Listed below are the distance to the site's neighbours, change in volume per atom and substitution energy of 16 point defects in crystals that contain yttrium, each of them calculated at the PBE level with the unnamed plane-wave code.

```
crystal     crystal structure                      defect  mean distance to neighbours (Å)  change in volume (%)  substitution energy (eV)
Y2AlSi2                  Immm  Zn-doped, cell of 35 atoms                             2.54                   0.4                       1.0
YAuGe                  P6_3mc  Lu-doped, cell of 24 atoms                             3.23                  −0.5                       0.3
Y3In2N5                  R-3m  Pb-doped, cell of 30 atoms                             2.52                   1.9                       2.0
YSc3InN5                  R3m   O-doped, cell of 40 atoms                             2.33                  −0.2                      −3.0
Y3ScCu4                 Im-3m  Sr-doped, cell of 32 atoms                             3.22                   2.5                       0.5
YSc3AlN5                  R3m   C-doped, cell of 30 atoms                             2.35                   0.7                       3.9
Ba2YCu3O8              P4/mmm  Cs-doped, cell of 28 atoms                             2.86                   1.1                       5.3
YSc2N3                   Cmcm  Ge-doped, cell of 24 atoms                             2.55                   5.7                       5.4
Y2ScAlN4                 R-3m  Si-doped, cell of 32 atoms                             2.54                   8.4                       3.2
Y3Ti3Al2C2               P4mm  Zn-doped, cell of 30 atoms                             3.16                   0.0                       0.5
Y2ZnPt                 P4/mmm  Al-doped, cell of 32 atoms                             3.29                   0.2                      −0.1
YSc2In2N5                 R3m  Zr-doped, cell of 40 atoms                             2.29                  −1.0                       0.0
YTaO4                    P2/c   N-doped, cell of 24 atoms                             2.00                   0.5                       5.2
YGa5Co                 P4/mmm  Fe-doped, cell of 28 atoms                             2.47                   0.2                       0.4
Y2O3                    P-3m1  Sc-doped, cell of 45 atoms                             2.39                  −0.6                       0.3
YScCo4B4               P4/mmm  Hf-doped, cell of 40 atoms                             2.84                  −2.3                       0.2
```

Within this set, Si-doped Y2ScAlN4 has the largest change in volume per atom, at 8.4 %, whereas Hf-doped YScCo4B4 has the smallest change in volume per atom, at −2.3 %. The substitution energy and the change in volume per atom broadly move together in this set, so that crystals with a higher substitution energy mostly show a larger change in volume per atom as well. An exception can be seen in N-doped YTaO4 compared with Sr-doped Y3ScCu4, since N-doped YTaO4 has a higher substitution energy (5.2 eV as opposed to 0.5 eV) but a smaller change in volume per atom (0.5 % as opposed to 2.5 %). Another case runs against the trend. Although the substitution energy of Lu-doped YAuGe is higher than that of Al-doped Y2ZnPt (0.3 eV versus −0.1 eV), the change in volume per atom of Lu-doped YAuGe is smaller, at −0.5 % compared with 0.2 %.

Here the defects carry no charge, and their energies are defined with respect to atoms exchanged with the pure elements.